Entries: 10 point defects in crystals that contain tantalum. Columns: maximum shift of a host atom and outward shift of the neighbours, as calculated with MACE-MPA-0 in MACE.

```
crystal    crystal structure                                                defect  max. shift of a host atom (Å)  mean outward shift of neighbours (Å)
TaNb3P4                   Cm            Nb vacancy (site 1 of 3), cell of 23 atoms                            0.1                                 -0.05
TaW2Si6                 C2/m                           W vacancy, cell of 26 atoms                            0.1                                 -0.04
Ta5Si3              P6_3/mcm                          Si vacancy, cell of 31 atoms                            0.1                                 -0.01
TiTaAlC                P-3m1                          Ta vacancy, cell of 31 atoms                            0.1                                  0.00
Sr2TiTaO6             P4/mmm            O vacancy (next to 2 Ti), cell of 29 atoms                            0.1                                  0.01
TaCrO4                  Cmmm                   Cr-on-Ta antisite, cell of 24 atoms                            0.1                                  0.02
HfTaSi2               P4/mmm  Si vacancy (next to 4 Hf and 2 Ta), cell of 31 atoms                            0.1                                  0.03
TaNb2N3                P-6m2                          Ta vacancy, cell of 23 atoms                            0.1                                  0.06
Ta2O5                   C2/c             O vacancy (site 2 of 3), cell of 27 atoms                            0.2                                  0.15
Ba2ZrTaO6              Fm-3m                          Ta vacancy, cell of 39 atoms                            0.3                                  0.16
```

Of all entries, the Ta vacancy in Ba2ZrTaO6 has the largest outward shift of the neighbours at 0.16 Å, while the Nb vacancy in TaNb3P4 has the smallest at -0.05 Å. Where the outward shift of the neighbours is larger, the maximum shift of a host atom is larger in most cases.